# Table: electron affinity and minimum direct gap for films with (001) faces that contain oxygen

Below are the electron affinity and minimum direct gap of 13 films with (001) faces that contain oxygen. None of these numbers comes from experiment. They were all calculated in VASP at the LAK level. The structures used here were not relaxed with the same method. They had been relaxed with PBE first.

| crystal | crystal structure | film | electron affinity (eV) | minimum direct gap (eV) |
|---|---|---|---|---|
| LuNbO4(001) | P2_1 | 5.3 Å | 1.4 | 3.0 |
| Ag2CO3(001) | P2_1/m | 10.0 Å | 4.9 | 1.6 |
| ZnSn2O5(001) | Cmcm | 15.6 Å | 5.6 | 1.3 |
| GeO2(001) | P4_12_12 | 5.5 Å | 5.9 | 2.6 |
| TiO2(001) | C2/m | 19.0 Å | 4.3 | 3.2 |
| SrO(001) | rock salt | 15.6 Å | 1.1 | 2.8 |
| KClO4(001) | – | 7 Å, O at the surface | 1.7 | 6.2 |
| SnO2(001) | I4_1/amd | 15.6 Å | 6.3 | 0.5 |
| CdSnO3(001) | Pnma | 11.1 Å | 5.8 | 1.3 |
| SiO2(001) | P4_12_12 | 8.9 Å | 4.5 | 4.0 |
| NaBiO2(001) | C2/c | 9.6 Å | 2.4 | 2.4 |
| Ag2SO4(001) | Fddd | 6.1 Å | 4.7 | 2.0 |
| LiAlO2(001) | P4_12_12 | 7.9 Å | 2.3 | 4.3 |

- In this set, KClO4(001) has the largest minimum direct gap: 6.2 eV. SnO2(001) lies at the other end, with 0.5 eV.
- Now compare minimum direct gap and electron affinity. Crystals with a larger minimum direct gap mostly have a smaller electron affinity. This is a tendency, not a strict rule.
- The trend does not hold for every pair. Compare GeO2(001) with Ag2CO3(001). The minimum direct gap of GeO2(001) is 2.6 eV, that of Ag2CO3(001) is 1.6 eV. But the electron affinity of GeO2(001) is larger, at 5.9 eV against 4.9 eV.
- In this table, 3 crystals contain tin. Their mean minimum direct gap is 1.0 eV. The remaining crystals average 3.2 eV.